Work function, mean nearest-neighbour distance and surface energy of films with (11-20) faces that contain oxygen, calculated values

The following table reports calculated work function, mean nearest-neighbour distance and surface energy for 10 films with (11-20) faces that contain oxygen. The calculations were made with PBEsol, and the unnamed code was used throughout.

\begin{tabular}{lrrrrr}
\hline
crystal & crystal structure & film & work function (eV) & mean nearest-neighbour distance (Å) & surface energy (J/m²) \\
\hline
NaCoO2(11-20) & R-3m & 8.7 Å & 3.274 & 1.974 & 1.8 \\
Ti6NO2(11-20) & P-31m & 7.7 Å & 3.421 & 2.020 & 2.8 \\
MoGeO2(11-20) & R-3m & 4.2 Å & 3.802 & 2.047 & 1.3 \\
TiAlO3(11-20) & R3c & 7.4 Å & 3.837 & 1.859 & 1.5 \\
CoAgO2(11-20) & P6\_3/mmc & 7.1 Å & 4.522 & 1.905 & 1.6 \\
W2CO(11-20) & P3m1 & 8.8 Å & 4.623 & 2.006 & 0.6 \\
BaRu2O6(11-20) & P-31m & 10.6 Å & 4.988 & 1.948 & 0.7 \\
Ag6TeO6(11-20) & R-3 & 5.1 Å & 5.041 & 2.044 & 0.5 \\
La2CoCuO6(11-20) & R-3 & 8.2 Å & 5.335 & 1.959 & 1.0 \\
RuO3(11-20) & P6\_322 & 9.4 Å & 6.617 & 1.810 & 0.8 \\
\hline
\end{tabular}

As a rule, the work function and the surface energy move in opposite directions in this table, although individual crystals may depart from this. Compare La2CoCuO6(11-20) and W2CO(11-20): the work function is larger for La2CoCuO6(11-20) (5.335 eV against 4.623 eV), whereas the surface energy of La2CoCuO6(11-20) is higher (1.0 J/m² against 0.6 J/m²). This does not follow the tendency. The same irregularity appears in the comparison of CoAgO2(11-20) with MoGeO2(11-20). Here the work function of CoAgO2(11-20) (4.522 eV) is larger than that of MoGeO2(11-20) (3.802 eV), and yet the surface energy of CoAgO2(11-20) is higher, 1.6 J/m² against 1.3 J/m². The largest work function in the table belongs to RuO3(11-20) (6.617 eV). The smallest is that of NaCoO2(11-20) (3.274 eV).